Table of densities of states near the Fermi level for crystals of space group Pm

The table lists the densities of states near the Fermi level of 6 crystals of space group Pm, calculated with RPBE in Quantum ESPRESSO 7.5. Structural relaxation preceded these calculations and used PBE. The mean atomic mass is derived from the formula alone.

| crystal | DOS within 0.2 eV of the Fermi level (states/eV per atom) | mean atomic mass (u) |
|---|---|---|
| PdPt3Si2Ge2 | 0.279 | 111.6 |
| NiPt3Si4 | 0.279 | 94.5 |
| NiPt3Si3Ge | 0.295 | 100.1 |
| Ni3PdSi2Ge2 | 0.339 | 60.5 |
| Ti2WMoSi4 | 0.549 | 61.0 |
| ZrTi2MoSi4 | 0.563 | 49.4 |

The mean atomic mass mostly falls as the density of states near the Fermi level rises across the table. One exception is NiPt3Si3Ge. It has a higher density of states near the Fermi level than NiPt3Si4, 0.295 states/eV per atom against 0.279 states/eV per atom, but a higher mean atomic mass, 100.1 u against 94.5 u.